### Crystals that contain vanadium: computed formation energy and density

The table lists 17 crystals that contain vanadium. For each, the formation energy and density come from PBEsol calculations run in GPAW 26.7.0.

\begin{tabular}{lrrr}
\hline
crystal & structure & formation energy (eV/atom) & density (g/cm³) \\
\hline
V2O5 & Cmmm & -2.1119 & 3.788 \\
VPF & Cmmm & -1.1551 & 3.913 \\
Ti3VO8 & C222 & -2.8905 & 3.981 \\
VFeO4 & Cmcm & -1.8056 & 3.992 \\
LaV2InO8 & I-4m2 & -2.4569 & 4.922 \\
NbVO4 & Cmmm & -2.5377 & 5.323 \\
V2B & CdI2 type & -0.1637 & 5.583 \\
V2SeS & Pmmn & -0.8537 & 6.240 \\
V6SiGe & Pm-3 & -0.4465 & 6.542 \\
VCo3Si3Ge & R3 & -0.4578 & 6.819 \\
VGe3 & Pm-3n & 0.1358 & 7.080 \\
NbV2WSi4 & Pmm2 & -0.3162 & 7.257 \\
ZrHfV2Si2Ge2 & Pmm2 & -0.3711 & 7.471 \\
V3ZnCu3Pd & P4mm & -0.0455 & 8.404 \\
HfTiV2Mo8 & Pmm2 & 0.1434 & 9.267 \\
HfV & WC type & 0.3889 & 10.660 \\
TaVWC2 & R3m & -0.4013 & 12.915 \\
\hline
\end{tabular}

The density is highest for TaVWC2 (12.915 g/cm³) and lowest for V2O5 (3.788 g/cm³). On the whole, the density is higher where the formation energy is higher. Compare VGe3 with TaVWC2: formation energy 0.1358 eV/atom against −0.4013 eV/atom, density 7.080 g/cm³ against 12.915 g/cm³. The formation energy of VGe3 is higher, and still its density is lower. The mean density is 4.401 g/cm³ for the 5 crystals that contain oxygen and 7.679 g/cm³ for the remainder.